# Table of density and volume per atom, crystals of space group P3m1

For 9 crystals of space group P3m1, density and volume per atom were calculated with r2SCAN, using VASP. The results are tabulated below.

| crystal | density (g/cm³) | volume per atom (Å³) |
|---|---|---|
| Al2In4Sb3P3 | 4.72 | 28.5 |
| TaVCN | 10.61 | 10.1 |
| GeC5 | 4.78 | 7.7 |
| GaInAsN | 5.94 | 19.1 |
| Hf2NbC2N | 11.37 | 11.9 |
| HfSi3C4 | 5.54 | 11.6 |
| Ga2PN | 4.90 | 15.6 |
| Zn2Hg2SeS3 | 6.23 | 23.6 |
| Si5Ge4Sn3C4 | 4.89 | 17.7 |

At the top of the volume per atom range is Al2In4Sb3P3 with 28.5 Å³. At the bottom is GeC5 with 7.7 Å³. Within these crystals, volume per atom says little about density. Density follows from two numbers, the mean atomic mass in u and the volume per atom in Å³. Their ratio times 1.6605 is the density in g/cm³. Mean volume per atom: 11.8 Å³ for the 5 crystals that contain carbon, 21.7 Å³ for the rest.